VASP was used with G0W0@PBE to calculate the band gaps of the 15 crystals of space group Pmmm tabulated below. All structures were relaxed with PBEsol in an earlier step, and were not relaxed again for these calculations. The column giving mean atomic mass is obtained from each formula and is not an outcome of the calculations.

| crystal | band gap (eV) | mean atomic mass (u) |
|---|---|---|
| Sc3GaN4 | 1.2 | 33 |
| YSc2GaN4 | 1.3 | 38 |
| Y3InN4 | 1.3 | 55 |
| Sc3InN4 | 1.5 | 38 |
| Sc2AlInN4 | 1.9 | 36 |
| KNaTaNbO6 | 2.9 | 43 |
| Al3InN4 | 3.7 | 31 |
| BaSrHfTiO6 | 4.0 | 55 |
| Mg2ZnO3 | 4.4 | 27 |
| BaSrTiSnO6 | 4.4 | 49 |
| BaSrZrHfO6 | 5.0 | 59 |
| BaCaZrHfO6 | 5.1 | 54 |
| KMgHBr2 | 6.3 | 45 |
| Si3GeO8 | 6.6 | 24 |
| KAlAgF5 | 6.9 | 34 |

Within this table, band gap and mean atomic mass show no clear relationship. Of the crystals in the table, 6 contain nitrogen. Their mean band gap is 1.8 eV, whereas the others average 5.1 eV. Across the set, band gap ranges from 1.2 eV for Sc3GaN4 to 6.9 eV for KAlAgF5.